Calculated Debye temperature and maximum zone-centre phonon frequency without LO shift of crystals that contain hydrogen

The following 10 crystals that contain hydrogen are shown with Debye temperature and maximum zone-centre phonon frequency without LO shift. The calculations used PBE and were run in VASP 6.6.1. The mean atomic mass was not calculated with the other values. It is taken from the formula.

```
crystal	elastic Debye temperature (K)	max. phonon at Γ, no LO shift (cm⁻¹)	mean atomic mass (u)
CsRbH2 (R-3m)	166.94	688.0	55.1
CsAsH2O4 (P2_1)	190.81	2677.9	34.2
RbH (rock salt)	197.62	396.3	43.2
Li4H3IO3 (P2_1/m)	267.82	3652.5	18.7
InH2F (P4/mmm)	359.97	1578.2	34.0
NbH2 (fluorite)	584.50	1266.5	31.6
NaLiSiH6 (F-43m)	637.33	1898.3	7.1
NaLi3H4 (Pmmm)	848.31	1128.8	6.0
AlHO2 (Pmn2_1)	1053.28	2506.1	15.0
LiH (rock salt)	1174.15	587.8	4.0
```

- A higher mean atomic mass goes with a lower Debye temperature in most cases here.
- Compare RbH and CsAsH2O4. The mean atomic mass is higher for RbH (43.2 u) than for CsAsH2O4 (34.2 u). The Debye temperature is higher for RbH (197.62 K) than for CsAsH2O4 (190.81 K).
- The Debye temperature is highest for LiH (1174.15 K) and lowest for CsRbH2 (166.94 K).

Calculations of this kind do not show whether all of these crystals can be made. Some exist only on paper.